This brief covers 14 films that contain gallium. For each, it gives electron affinity and minimum direct gap. The values come from SCAN calculations run in VASP. Before these calculations, each structure was relaxed with PBEsol.

| crystal | crystal structure | film | electron affinity (eV) | minimum direct gap (eV) |
|---|---|---|---|---|
| GaInAs2(11-20) | R3m | 6.2 Å | 4.7 | 0.855 |
| Al2GaInP4(11-20) | P3m1 | 7.8 Å | 3.8 | 2.115 |
| Al2Ga2InP5(100) | Imm2 | 3.9 Å | 3.7 | 2.119 |
| GaIn4AsP4(010) | Cm | 6.2 Å | 4.6 | 0.933 |
| GaSb(110) | zinc blende | 4.3 Å | 3.9 | 1.358 |
| GaInN2(11-20) | – | 8 Å, In at the surface | 4.6 | 1.006 |
| Ga3Sb2As(100) | I-4m2 | 8.5 Å | 4.2 | 0.514 |
| GaPO4(100) | I-4 | 9.9 Å | 5.2 | 3.735 |
| GaCuTe2(110) | – | 8 Å, Te at the surface | 3.9 | 1.236 |
| GaIn3N4(010) | Cm | 5.2 Å | 4.8 | 0.679 |
| GaInSeS(100) | Pmn2_1 | 7.7 Å | 4.6 | 1.458 |
| GaInO3(100) | C2/m | 19.0 Å | 4.7 | 2.354 |
| Sc2AlGaN4(110) | P4/mmm | 4.3 Å | 3.1 | 0.702 |
| AlGaIn2N4(11-20) | R3m | 6.7 Å | 4.4 | 1.187 |

GaPO4(100) has the largest electron affinity in the table: 5.2 eV. Sc2AlGaN4(110) has the smallest: 3.1 eV. Knowing the minimum direct gap of a crystal here says little about its electron affinity. Split the table by whether the crystals contain aluminium. The 4 that do average 3.8 eV in electron affinity. The rest average 4.5 eV.